# Survey of crystals of space group R-3m that contain tellurium with respect to density and net spin moment per atom

Listed below are 8 crystals of space group R-3m that contain tellurium together with their density and net spin moment per atom. Each value is the result of a PBEsol calculation performed in GPAW.

| crystal | density (g/cm³) | net moment per atom (μB) |
|---|---|---|
| Co3Ge2Te2 | 8.467 | 0.077 |
| MnNiTe2 | 7.782 | 0.820 |
| MnZnTe2 | 7.103 | 0.928 |
| ZnCrTe2 | 6.971 | 0.845 |
| Mn2TeO | 6.968 | 0.000 |
| MnTe | 6.705 | 0.000 |
| Mn2TeSe | 6.450 | 0.000 |
| Mn2TeS | 6.219 | 0.000 |

- Crystals with a higher density tend to have a larger net spin moment per atom as well, although the relation is not strict.
- The tendency does not hold for Co3Ge2Te2 and MnZnTe2: with 8.467 g/cm³ the density of Co3Ge2Te2 is higher than the 7.103 g/cm³ of MnZnTe2, while the net spin moment per atom of Co3Ge2Te2, 0.077 μB, is smaller than that of MnZnTe2, 0.928 μB.
- The sequence Mn2TeO 6.968 g/cm³, Mn2TeS 6.219 g/cm³, Mn2TeSe 6.450 g/cm³ replaces one element by the next heavier member of its group. The density neither rises nor falls consistently along it.